Table 1 gives calculated values of Poisson's ratio, Debye temperature, formation energy and bulk modulus for 7 crystals of space group Cm. The calculations used SevenNet-l3i5 and were run in SevenNet.

| crystal | Poisson's ratio | elastic Debye temperature (K) | formation energy (eV/atom) | bulk modulus (GPa) |
|---|---|---|---|---|
| Zn4CdCuO6 | 0.393 | 310 | -1.147 | 115.4 |
| Cu2GeSe3 | 0.377 | 200 | -0.205 | 56.4 |
| GaInBiP | 0.324 | 190 | -0.093 | 46.2 |
| Sc3InO6 | 0.352 | 462 | -2.977 | 142.8 |
| Cd2Cu2SeS3 | 0.403 | 187 | -0.323 | 57.3 |
| Al3BiO6 | 0.354 | 357 | -2.371 | 97.7 |
| La4B2N2O3 | 0.333 | 362 | -2.116 | 126.0 |

Across the table, the Debye temperature is highest for Sc3InO6 and lowest for Cd2Cu2SeS3. The two values are 462 K and 187 K. The data show a tendency for the Debye temperature and the formation energy to move in opposite directions. A crystal with a higher Debye temperature mostly has a lower formation energy. A counterexample is found in Cu2GeSe3 and Cd2Cu2SeS3. With 200 K against 187 K, Cu2GeSe3 has the higher Debye temperature. With -0.205 eV/atom against -0.323 eV/atom, its formation energy is still higher than that of Cd2Cu2SeS3.